This table holds Young's modulus and elastic constant C11 for 18 crystals that contain strontium. The values come from CHGNet 0.3.0 calculations in the chgnet package.

```
crystal	structure	Young's modulus (GPa)	C11 (GPa)
SrTiAl2O6	P4/mmm	247.50	350.70
SrTiFe2O6	P4/mmm	192.34	291.44
Sr3HfSn2O9	P4/mmm	187.77	285.89
SrZrO3	cubic perovskite	164.63	284.62
SrNbO3	cubic perovskite	146.12	281.78
SrSnO3	cubic perovskite	180.49	279.65
Sr3HfNb2O9	P4/mmm	141.69	275.18
Sr2ZrMnO6	P4/mmm	166.96	240.40
Sr3HfVO7	I4mm	152.35	239.56
Sr2VAlO6	Fm-3m	193.50	232.08
SrRuO3	cubic perovskite	121.48	224.19
SrCuO2	P4/mmm	134.75	218.62
SrCaAl2O6	P4/mmm	133.11	201.87
Sr2VGaO6	Fm-3m	163.44	198.44
SrCdO2	P4/mmm	75.26	195.40
Sr3CoIrO6	R-3c	80.88	130.21
Sr2MnPbO6	P-3m1	35.81	95.95
Sr3BiAs	Pm-3m	26.81	66.13
```

The elastic constant C11 ranges from 66.13 GPa for Sr3BiAs to 350.70 GPa for SrTiAl2O6. Elastic constant C11 and Young's modulus mostly rise together here. SrZrO3 runs against this: its elastic constant C11 is higher than that of Sr2VAlO6 (284.62 GPa against 232.08 GPa), but its Young's modulus is lower (164.63 GPa against 193.50 GPa).